**Data on crystals of four elements: band gap and effective electron mass**

The values in this table are calculated band gap and effective electron mass for 8 crystals of four elements, obtained with PBE+D2 as implemented in Quantum ESPRESSO. All calculations use crystal structures relaxed previously with PBE. No calculation is needed for the mean atomic mass, which follows from the formula.

| crystal | structure | band gap (eV) | mean atomic mass (u) | electron mass (mₑ) |
|---|---|---|---|---|
| Ca2ZrTiO6 | P4/mmm | 2.4 | 31.52 | 0.62 |
| AlGaCu2O4 | P2/m | 1.3 | 35.97 | 0.55 |
| YAl2Ga3N6 | Cm | 2.0 | 36.34 | 0.21 |
| AlGaIn2O6 | R3 | 1.9 | 42.23 | 0.21 |
| ScAlIn2N4 | Cm | 1.2 | 44.70 | 0.20 |
| YAl2In3N6 | Cm | 0.9 | 47.61 | 0.16 |
| Al3SbAsP | P3m1 | 0.6 | 51.43 | 0.15 |
| AlGaIn2S6 | R3 | 0.7 | 51.87 | 0.09 |

A higher mean atomic mass is, as a rule, accompanied by a smaller effective electron mass. AlGaCu2O4 and YAl2Ga3N6 show that a similar mean atomic mass need not mean a similar effective electron mass. The mean atomic masses are 35.97 u and 36.34 u, the effective electron masses 0.55 mₑ and 0.21 mₑ. The largest effective electron mass in the table belongs to Ca2ZrTiO6, at 0.62 mₑ, and the smallest to AlGaIn2S6, at 0.09 mₑ. Splitting the table gives a mean effective electron mass of 0.46 mₑ for the 3 crystals that contain oxygen and 0.16 mₑ for all others.